For 11 crystals of three elements the table gives maximum atomic spin moment and density of states near the Fermi level, each value calculated at the vdW-DF-cx level with SIESTA. The geometries used here come from an earlier relaxation with PBEsol.

```
crystal,max. spin moment of an atom (μB),DOS within 0.2 eV of the Fermi level (states/eV per atom)
Co3Au3Sn2 (R-3m),1.62,0.938
Fe2TeSe (Pmmn),1.78,1.031
Fe5CoNi2 (Cmm2),2.57,1.045
GaFe2Sb (Pmn2_1),2.05,0.633
Co2RhRu (P3m1),1.59,1.072
Co3Cu3Sn2 (R-3m),1.50,1.080
BaTi3O6 (P4/mmm),1.52,0.397
NbVO4 (Cmmm),1.45,0.567
CoNiPt (Imm2),1.80,0.954
Co2RhMo (P3m1),1.55,1.135
CoIrW (Imma),0.75,1.366
```

Of all the crystals here, the maximum atomic spin moment is largest for Fe5CoNi2 (2.57 μB) and smallest for CoIrW (0.75 μB). If you try to line up the maximum atomic spin moments against the densities of states near the Fermi level, no clear pattern comes out for these crystals. Co3Cu3Sn2 and BaTi3O6 have nearly the same maximum atomic spin moment, 1.50 μB and 1.52 μB, yet their densities of states near the Fermi level are clearly apart, at 1.080 states/eV per atom and 0.397 states/eV per atom. The mean maximum atomic spin moment is 2.13 μB for the 3 crystals that contain iron and 1.47 μB for all the rest.